The table below gives the maximum gap near the Fermi level and defect formation energy of 19 point defects in crystals that contain rubidium, calculated with PBEsol in the unnamed plane-wave code.

\begin{tabular}{lrrrr}
\hline
crystal & crystal structure & defect & max. gap near the Fermi level (eV) & defect formation energy (eV) \\
\hline
RbBF4 & Cmcm & Rb vacancy, cell of 35 atoms & 7.750 & 7.6 \\
RbMgF3 & cubic perovskite & Mg vacancy, cell of 39 atoms & 7.298 & 12.6 \\
RbKAl2F8 & Cmmm & F interstitial, cell of 25 atoms & 6.176 & 1.1 \\
RbCaF3 & cubic perovskite & F vacancy, cell of 39 atoms & 5.138 & 6.4 \\
Cs3RbF4 & Pm-3m & F vacancy (next to 4 Cs and 2 Rb), cell of 31 atoms & 4.375 & 5.9 \\
Cs3RbI2Br2 & R-3m & Br vacancy, cell of 31 atoms & 3.168 & 4.1 \\
Rb3As5O9 & P31m & Rb vacancy, cell of 33 atoms & 3.116 & 4.1 \\
RbLaS2 & R-3m & La vacancy, cell of 27 atoms & 2.632 & 10.2 \\
RbAsF6 & R-3 & F vacancy, cell of 23 atoms & 2.576 & 3.9 \\
ThRbCuS3 & Cmcm & Cu vacancy, cell of 35 atoms & 2.104 & 1.6 \\
Rb3KH2F2 & I4/mmm & H vacancy, cell of 31 atoms & 2.015 & 1.1 \\
CsRb3H4 & Pm-3m & H vacancy (next to 2 Cs and 4 Rb), cell of 31 atoms & 1.870 & 0.9 \\
Rb2IBrO6 & R3m & O interstitial, cell of 31 atoms & 1.280 & 1.4 \\
Rb4VGaF12 & P-3m1 & O interstitial, cell of 37 atoms & 1.087 & 2.0 \\
RbAuIBr2 & P-1 & Rb interstitial, cell of 31 atoms & 0.793 & -2.0 \\
RbTlTe & Pnma & Tl interstitial, cell of 25 atoms & 0.742 & 1.1 \\
RbSn2AsBr2 & P-6m2 & Sn vacancy, cell of 23 atoms & 0.546 & 0.2 \\
RbGaSbH & P3m1 & Ga-on-Sb antisite, cell of 36 atoms & 0.373 & 1.5 \\
Rb3Cr2Cl9 & P6\_3/mmc & Cr interstitial, cell of 29 atoms & 0.218 & 1.1 \\
\hline
\end{tabular}

On the whole, the defect formation energy and the maximum gap near the Fermi level rise together: a higher defect formation energy mostly goes with a larger maximum gap near the Fermi level. Compare the F vacancy in RbAsF6 with the F interstitial in RbKAl2F8: the defect formation energy is 3.9 eV for the F vacancy in RbAsF6 and 1.1 eV for the F interstitial in RbKAl2F8, so the F vacancy in RbAsF6 has the higher defect formation energy. Its maximum gap near the Fermi level, however, is smaller, 2.576 eV against 6.176 eV. The 8 crystals that contain fluorine have a mean maximum gap near the Fermi level of 4.552 eV, while the others have a mean of 1.531 eV.

The energies refer to neutral defects, formed by exchanging atoms with the pure elements.